Calculated maximum zone-centre phonon frequency without LO shift and density of states near the Fermi level for 17 crystals that contain phosphorus follow. Method: PBEsol, program: VASP.

```
crystal	max. phonon at Γ, no LO shift (cm⁻¹)	DOS within 0.2 eV of the Fermi level (states/eV per atom)
Al2AsP (R-3m)	326.9	0.32
Al3AsP2 (P-3m1)	343.1	0.29
Co2AsP (Pmn2_1)	411.8	0.54
B2PN (R-3m)	776.0	0.25
YScP2 (P4/mmm)	337.2	0.12
Li2AgP (P6_3/mmc)	445.9	0.08
WP (I4_1md)	449.8	0.53
MoP (I4_1md)	438.3	0.59
Al2PN (P4/mmm)	545.6	0.14
Cu3PSe4 (P-43m)	308.0	0.33
KTiPBr2 (P-6m2)	329.8	0.26
MnRuP2 (P2_1/m)	456.1	0.57
LaFe2P2 (I4/mmm)	432.9	0.69
AlIn3Sb3P (R3m)	352.8	0.43
KNi2Sb2P2 (Immm)	426.7	0.42
Ru2AsP (Pmn2_1)	373.5	0.58
SrRu2P2 (I4/mmm)	384.5	0.33
```

The highest density of states near the Fermi level in the table belongs to LaFe2P2 (0.69 states/eV per atom), the lowest to Li2AgP (0.08 states/eV per atom). In this set, maximum zone-centre phonon frequency without LO shift does not follow density of states near the Fermi level in any clear way.